Summary of elastic constant C44 and isotopically pure lattice thermal conductivity at 300 K in crystals that contain magnesium

For 7 crystals that contain magnesium, we calculated the elastic constant C44 and isotopically pure lattice thermal conductivity at 300 K with PET-MAD-S 1.6, using UPET, and collect the results here. Unlike the other columns, the mean atomic mass follows directly from the formula.

```
crystal,structure,mean atomic mass (u),C44 (GPa),"lattice thermal conductivity at 300 K, single isotopes (W/(m K))"
MgHgSe2,P-4m2,96,22.8,2
MgAl2Se4,spinel,56,49.0,8
MgSe,wurtzite,52,15.5,26
MgZn4S5,I-4m2,45,42.0,21
MgZn4O5,I-4m2,37,69.6,39
SrMg2N2,P-3m1,33,84.1,10
KMgF3,cubic perovskite,24,50.8,8
```

Crystals with a higher mean atomic mass tend to have a lower elastic constant C44. Compare MgHgSe2 and MgSe: MgHgSe2 has the higher mean atomic mass, 96 u against 52 u, yet its elastic constant C44 of 22.8 GPa is higher than the 15.5 GPa found for MgSe. The highest elastic constant C44 in the table belongs to SrMg2N2 (84.1 GPa), the lowest to MgSe (15.5 GPa). The 3 crystals that contain selenium have a mean elastic constant C44 of 29.1 GPa, the others 61.6 GPa.